## Minimum direct gaps for a set of crystals of three elements

We report the minimum direct gaps of 8 crystals of three elements. The values were obtained from mBJ calculations in VASP. Structural relaxation was carried out earlier with a separate method, r2SCAN. The calculations do not provide the mean atomic mass. It is obtained from the formula of each crystal.

\begin{tabular}{lrr}
\hline
crystal & mean atomic mass (u) & minimum direct gap (eV) \\
\hline
AlIn5N6 (P-4m2) & 57.1 & 0.95 \\
ZrGeO3 (P4mm) & 42.4 & 3.19 \\
Sr3Ta2O8 (R-3m) & 57.9 & 6.26 \\
Si7SnC8 (F-43m) & 25.7 & 2.17 \\
YSc5N6 (Pmmm) & 33.1 & 0.97 \\
Ge3Se4O2 (P1) & 62.9 & 2.29 \\
Ru4Si3Ge (R3) & 70.1 & 0.34 \\
GaInS3 (P6\_3/mmc) & 56.1 & 1.19 \\
\hline
\end{tabular}

No consistent trend connects the mean atomic mass with the minimum direct gap in this table. For the 3 crystals that contain oxygen, the mean minimum direct gap is 3.91 eV. The remaining crystals average 1.12 eV.